Density of states near the Fermi level and volume per atom of crystals of space group P-3m1 that contain ruthenium

For 11 crystals of space group P-3m1 that contain ruthenium, the density of states near the Fermi level and volume per atom were calculated at the r2SCAN level in VASP 6.6.1. The results are tabulated below.

| crystal | DOS within 0.2 eV of the Fermi level (states/eV per atom) | volume per atom (Å³) |
|---|---|---|
| RuMo | 0.98 | 14.745 |
| Ru3Mo2 | 0.94 | 14.504 |
| IrRu3 | 0.80 | 13.741 |
| Nb2RuN3 | 0.34 | 10.356 |
| Ni2RuSi6 | 0.23 | 13.598 |
| RuMo2Si6 | 0.52 | 15.309 |
| HfRu2N3 | 0.61 | 10.222 |
| Ir2RuSi6 | 0.44 | 15.163 |
| ZrRu2N3 | 0.61 | 10.350 |
| NiRu2 | 1.36 | 12.742 |
| RuW2 | 1.15 | 15.341 |

RuW2 came out with the largest volume per atom, 15.341 Å³. At the other end, HfRu2N3 gave 10.222 Å³. Sorting the entries by density of states near the Fermi level did not bring any order into the volume per atom. A mean volume per atom of 10.309 Å³ was found for the 3 crystals that contain nitrogen, compared with 14.393 Å³ for the remainder.